### Single layers that contain chlorine: band gap and mean nearest-neighbour distance

The following 6 single layers that contain chlorine are listed with their band gap and mean nearest-neighbour distance, as calculated in SIESTA with LDA.

| crystal | band gap (eV) | mean nearest-neighbour distance (Å) |
|---|---|---|
| Ti2BrN2Cl | 0.8 | 2.20 |
| ZrMoP2Cl2 | 0.0 | 2.45 |
| Hf2BrN2Cl | 2.1 | 2.31 |
| Zr2BrN2Cl | 1.7 | 2.34 |
| WNCl | 0.0 | 2.17 |
| TaInPCl | 0.0 | 2.49 |

The mean band gap is 1.5 eV among the 3 crystals that contain bromine and 0.0 eV among the others. Mean nearest-neighbour distance and band gap show no clear relation in this table.